**Minimum direct gap and mean nearest-neighbour distance, calculated for crystals that contain aluminium**

We calculated minimum direct gap and mean nearest-neighbour distance for 7 crystals that contain aluminium with PBEsol, running GPAW. The values follow. Mean atomic mass needs no calculation and is derived from the formula.

```json
[
  {"crystal": "Al5SbAs4", "structure": "Cm", "minimum direct gap (eV)": 1.183, "mean nearest-neighbour distance (Å)": 2.479, "mean atomic mass (u)": 56},
  {"crystal": "AlInCu2Se4", "structure": "I-4", "minimum direct gap (eV)": 0.267, "mean nearest-neighbour distance (Å)": 2.425, "mean atomic mass (u)": 73},
  {"crystal": "Al5BiP4", "structure": "I-4", "minimum direct gap (eV)": 1.372, "mean nearest-neighbour distance (Å)": 2.406, "mean atomic mass (u)": 47},
  {"crystal": "La2ScAlO6", "structure": "P-6m2", "minimum direct gap (eV)": 3.334, "mean nearest-neighbour distance (Å)": 2.045, "mean atomic mass (u)": 45},
  {"crystal": "ScAl4InN6", "structure": "Cm", "minimum direct gap (eV)": 2.907, "mean nearest-neighbour distance (Å)": 1.933, "mean atomic mass (u)": 29},
  {"crystal": "Al3InN4", "structure": "Cm", "minimum direct gap (eV)": 2.217, "mean nearest-neighbour distance (Å)": 1.924, "mean atomic mass (u)": 31},
  {"crystal": "ScAl3O6", "structure": "Cm", "minimum direct gap (eV)": 4.391, "mean nearest-neighbour distance (Å)": 1.819, "mean atomic mass (u)": 22}
]
```

Mean atomic mass and mean nearest-neighbour distance tend to rise together in this table. AlInCu2Se4 and Al5SbAs4 go against this tendency. The mean atomic mass of AlInCu2Se4 is 73 u and that of Al5SbAs4 is 56 u, but the mean nearest-neighbour distance of AlInCu2Se4, 2.425 Å, is smaller than that of Al5SbAs4, 2.479 Å. The largest mean nearest-neighbour distance is that of Al5SbAs4, at 2.479 Å, and the smallest is that of ScAl3O6, at 1.819 Å.